### Computed ionisation energy, electron affinity and band gap for films with (010) faces

The table below lists the ionisation energy, electron affinity and band gap of 8 films with (010) faces, calculated with PBE+D3 in GPAW. The structures used here come from an earlier relaxation with PBEsol, a different method.

\begin{tabular}{lrrrrr}
\hline
crystal & crystal structure & film & ionisation energy (eV) & electron affinity (eV) & band gap (eV) \\
\hline
Li2AlGaO4(010) & C2/m & 4.3 Å & 5.252 & 3.24 & 2.02 \\
Al3Ga2As3P2(010) & Cm & 4.0 Å & 5.610 & 3.72 & 1.89 \\
AlGaInSb3(010) & Cm & 13.3 Å & 4.444 & 3.74 & 0.70 \\
AlGaPN(010) & Cm & 7.0 Å & 4.889 & 3.85 & 1.04 \\
GeTe2O6(010) & P2\_1/c & 13.8 Å & 6.438 & 4.01 & 2.43 \\
Cd3TeSeS(010) & Cm & 8.7 Å & 5.620 & 4.09 & 1.53 \\
GaInN2(010) & Pmc2\_1 & 5.8 Å & 5.195 & 4.22 & 0.97 \\
Al2GaP3(010) & – & 12 Å, P at the surface & 5.571 & 4.31 & 1.26 \\
\hline
\end{tabular}

The largest band gap in the table belongs to GeTe2O6(010) (2.43 eV), the smallest to AlGaInSb3(010) (0.70 eV). As a rule, the larger the band gap, the higher the ionisation energy, though not without exceptions. An exception is Li2AlGaO4(010): its band gap is larger than that of Cd3TeSeS(010) (2.02 eV against 1.53 eV), yet its ionisation energy is lower (5.252 eV against 5.620 eV).